**Point defects in crystals that contain tellurium: distance to the site's neighbours and change in volume per atom**

For 12 point defects in crystals that contain tellurium, the distance to the site's neighbours and change in volume per atom were calculated with PET-MAD-S 1.6, using UPET 0.3.1, and are collected in the table that follows.

<table>
<tr><th>crystal</th><th>crystal structure</th><th>defect</th><th>mean distance to neighbours (Å)</th><th>change in volume (%)</th></tr>
<tr><td>Mg2ZnCdTe4</td><td>P1</td><td>Al-doped, cell of 32 atoms</td><td>2.67</td><td>0.5</td></tr>
<tr><td>Rh3Te2</td><td>Cmcm</td><td>12.5% Br</td><td>2.74</td><td>0.3</td></tr>
<tr><td>ZrTe</td><td>WC type</td><td>S-doped, cell of 36 atoms</td><td>2.77</td><td>-1.4</td></tr>
<tr><td>CdTe</td><td>R3m</td><td>12.5% Cl, +1% biaxial strain in the (111) plane</td><td>2.92</td><td>-0.3</td></tr>
<tr><td>ZnCd2HgTe4</td><td>I-4</td><td>Bi-doped, cell of 32 atoms</td><td>3.04</td><td>1.9</td></tr>
<tr><td>PbTe</td><td>rock salt</td><td>Sc-doped, cell of 32 atoms</td><td>3.05</td><td>-1.5</td></tr>
<tr><td>Cd2Pb3Te5</td><td>C2/m</td><td>25% In</td><td>3.13</td><td>0.6</td></tr>
<tr><td>Te</td><td>P3_121</td><td>5.56% Ca</td><td>3.14</td><td>-4.6</td></tr>
<tr><td>Sn2Pb4Te5Se</td><td>P3m1</td><td>Au-doped, cell of 36 atoms</td><td>3.14</td><td>-0.4</td></tr>
<tr><td>SnTe</td><td>rock salt</td><td>Bi-doped, cell of 32 atoms</td><td>3.16</td><td>-0.4</td></tr>
<tr><td>SnPbTeSe</td><td>R3m</td><td>14.3% Cl</td><td>3.23</td><td>0.9</td></tr>
<tr><td>GeSn2Te2Se</td><td>Cm</td><td>12.5% I</td><td>3.25</td><td>1.2</td></tr>
</table>

- Among these crystals, GeSn2Te2Se with 12.5% I has the largest distance to the site's neighbours and Al-doped Mg2ZnCdTe4 the smallest.
- In this table, the change in volume per atom and the distance to the site's neighbours show no clear relation to each other.
- The 4 crystals that contain tin have a mean distance to the site's neighbours of 3.20 Å, the others one of 2.93 Å.